**Table of effective electron mass and minimum direct gap: single layers**

For this table we calculated the effective electron mass and minimum direct gap of 12 single layers, using PBEsol as implemented in GPAW 26.7.0. The structures used here were relaxed beforehand with r2SCAN+D3(BJ).

| crystal | electron mass (mₑ) | minimum direct gap (eV) |
|---|---|---|
| GaInS2 | 0.21 | 2.031 |
| PtO2 | 1.38 | 2.148 |
| MoS2 | 0.44 | 1.687 |
| BiSbTeSe2 | 0.10 | 1.173 |
| Mo4Se7S | 0.51 | 1.467 |
| BiTeCl | 0.14 | 1.786 |
| GaInTeSe | 0.14 | 1.704 |
| MoSe2 | 0.51 | 1.452 |
| HfS2 | 0.41 | 1.891 |
| MoTeSe | 0.58 | 1.268 |
| Bi2Te3 | 0.09 | 1.223 |
| Hf3SeS5 | 0.41 | 1.679 |

At the upper end of the minimum direct gap range is PtO2, with 2.148 eV. At the lower end is BiSbTeSe2, with 1.173 eV. We see no clear connection between effective electron mass and minimum direct gap across these crystals.